**Computed maximum zone-centre phonon frequency without LO shift and formation energy of selected crystals of four elements**

The calculations used MACE-MPA-0 as implemented in MACE. They were carried out for 11 crystals of four elements. The table gives the resulting maximum zone-centre phonon frequency without LO shift and formation energy. The mean atomic mass depends only on the formula. It is not an output of the calculations.

```
crystal               max. phonon at Γ, no LO shift (cm⁻¹)  formation energy (eV/atom)  mean atomic mass (u)
CsSnI2Br (P4/mmm)                                    51.09                      −1.201                117.06
InAuSeS (I2_12_12_1)                                288.55                      −0.307                105.71
SrHgPI (Pmm2)                                       304.96                      −0.751                111.52
La2HfSe2N2 (P-6m2)                                  401.68                      −1.251                 91.75
InCuSnO4 (Pmc2_1)                                   551.48                      −1.275                 51.58
TaNbWC3 (P3m1)                                      592.63                      −0.334                 82.29
YbLaAl2O6 (P-3m1)                                   716.29                      −3.006                 46.19
SrTi2SnO6 (Fm-3m)                                   796.94                      −2.831                 39.81
Na2IBrO6 (Cm)                                       809.75                      −0.926                 34.88
HfSi2GeO8 (P-1)                                     852.35                      −2.679                 36.27
LuHfNO2 (Pmma)                                      989.22                      −2.525                 79.89
```

Sorted by maximum zone-centre phonon frequency without LO shift, the table starts with CsSnI2Br at 51.09 cm⁻¹. It ends with LuHfNO2 at 989.22 cm⁻¹. The table shows a tendency. A higher mean atomic mass usually comes with a lower maximum zone-centre phonon frequency without LO shift. LuHfNO2 does not fit this pattern when set beside SrTi2SnO6. Its mean atomic mass is higher, 79.89 u against 39.81 u. Its maximum zone-centre phonon frequency without LO shift is higher, 989.22 cm⁻¹ against 796.94 cm⁻¹. The 6 crystals that contain oxygen have a mean maximum zone-centre phonon frequency without LO shift of 786.00 cm⁻¹. The others have a mean of 327.78 cm⁻¹.